The table below gives maximum atomic spin moment and maximum gap near the Fermi level for 15 point defects in crystals that contain oxygen, calculated with PBE using VASP.

```
crystal	crystal structure	defect	max. spin moment of an atom (μB)	max. gap near the Fermi level (eV)
Mg2NbAlO6	R3	Na-doped, cell of 40 atoms	0.11	3.691
NaCoO2	R-3m	Na vacancy, cell of 27 atoms	0.13	0.782
AlInCdO4	Imma	Cd-on-In antisite, cell of 28 atoms	0.14	1.064
Na3BrO	Pm-3m	14.3% S	0.14	2.018
Sr2TiSnO6	I4/m	Bi-doped, cell of 40 atoms	0.19	1.479
LaScAl2O6	Imm2	Sc vacancy, cell of 39 atoms	0.25	3.625
Y2O3	C2/m	P-doped, cell of 30 atoms	0.30	2.445
LaInCu2O4	C2/m	6.25% N, +2% biaxial strain in the (001) plane	0.32	0.657
Cs2SrV4O12	P4/mmm	4.17% F	0.37	2.215
MgZn3O4	Pm-3m	F interstitial, cell of 33 atoms	0.42	0.806
Sc2O3	C2/m	N-doped, cell of 30 atoms	0.47	2.168
SrTiO3	cubic perovskite	25% V	0.72	1.245
LaYNb2O8	C2	Nb vacancy (site 2 of 2), cell of 23 atoms	0.86	3.085
TiVO3	R3c	Hf-doped, cell of 40 atoms	1.86	0.335
GdVO4	I4_1/amd	16.7% Ge	6.78	2.886
```

Of the crystals listed, GdVO4 with 16.7% Ge has the largest maximum atomic spin moment (6.78 μB) and Na-doped Mg2NbAlO6 the smallest (0.11 μB). Sorting by maximum gap near the Fermi level does not put the crystals in any recognisable order of maximum atomic spin moment. On average, the maximum atomic spin moment is 3.00 μB for the 3 crystals that contain vanadium, and 0.34 μB for the rest.